Table of volume per atom and maximum zone-centre phonon frequency without LO shift for crystals that contain lead

We computed the volume per atom and maximum zone-centre phonon frequency without LO shift of 7 crystals that contain lead at the r2SCAN level in VASP, and the table gathers the values.

```
crystal	volume per atom (Å³)	max. phonon at Γ, no LO shift (cm⁻¹)
PbBi (R-3m)	33.94	65
HgPb2TeS2 (P3m1)	31.32	229
MgPb2Se2S (P-3m1)	25.50	260
NbPbAsO6 (P312)	13.69	739
WPb2 (P6_222)	21.94	154
Pb2SeS (R-3m)	28.04	191
Ba2SnPbO6 (Fm-3m)	14.99	719
```

Looking at the volume per atom, the largest value belongs to PbBi (33.94 Å³) and the smallest to NbPbAsO6 (13.69 Å³). Crystals with a larger volume per atom mostly show a lower maximum zone-centre phonon frequency without LO shift, although not every pair need follow this.

The trend does not hold for HgPb2TeS2 and WPb2. Although the volume per atom of HgPb2TeS2 is larger (31.32 Å³ versus 21.94 Å³), its maximum zone-centre phonon frequency without LO shift (229 cm⁻¹) is higher than that of WPb2 (154 cm⁻¹). The 3 crystals that contain sulfur have a mean volume per atom of 28.29 Å³, compared with 21.14 Å³ for the rest.